This entry records the density of states near the Fermi level, work function and surface energy of 19 films with (10-10) faces that contain platinum. The values came from PBEsol calculations run in VASP.

\begin{tabular}{lrrrrr}
\hline
crystal & crystal structure & film & DOS within 0.2 eV of the Fermi level (states/eV per atom) & work function (eV) & surface energy (J/m²) \\
\hline
PtRh(10-10) & R-3m & 4.7 Å & 1.82 & 5.4 & 2.33 \\
NiPt(10-10) & R-3m & 4.6 Å & 1.80 & 5.4 & 2.29 \\
AuPt(10-10) & R-3m & 4.1 Å & 1.01 & 5.6 & 1.63 \\
LaInPt(10-10) & P-62m & 6.6 Å & 0.82 & 2.7 & 1.22 \\
CuPt(10-10) & R-3m & 5.4 Å & 0.81 & 5.2 & 2.15 \\
Al2CdPt(10-10) & P-3m1 & 3.6 Å & 0.59 & 3.5 & 1.11 \\
PtPb(10-10) & NiAs type & 14.9 Å & 0.56 & 4.1 & 0.79 \\
Ba2SrPt3Sb3(10-10) & R32 & 9.1 Å & 0.55 & 3.4 & 0.77 \\
PtTe(10-10) & NiAs type & 14.6 Å & 0.55 & 4.7 & 0.52 \\
CrPtTe4(10-10) & P-3m1 & 6.9 Å & 0.55 & 5.0 & 0.67 \\
PtBi(10-10) & NiAs type & 11.3 Å & 0.48 & 4.2 & 0.73 \\
PtSn(10-10) & NiAs type & 14.3 Å & 0.44 & 4.4 & 1.10 \\
Pt2Ge(10-10) & P-62m & 5.9 Å & 0.42 & 5.1 & 1.64 \\
Cu5Pt(10-10) & P-3m1 & 9.0 Å & 0.40 & 4.8 & 1.81 \\
MgScPtSi(10-10) & P6\_3mc & 11.2 Å & 0.38 & 3.3 & 1.50 \\
PtTe2(10-10) & CdI2 type & 10.5 Å & 0.36 & 4.9 & 0.67 \\
PdPtSi(10-10) & P-62m & 11.1 Å & 0.26 & 4.9 & 1.85 \\
Pt2Si(10-10) & P-62m & 22.5 Å & 0.23 & 5.2 & 1.73 \\
Al3Pt2(10-10) & P-3m1 & 14.6 Å & 0.23 & 4.7 & 2.11 \\
\hline
\end{tabular}

The density of states near the Fermi level and the work function did not follow each other in any clear way here. For the 3 crystals that contain silicon, the mean density of states near the Fermi level came to 0.29 states/eV per atom. For the remaining crystals it came to 0.71 states/eV per atom.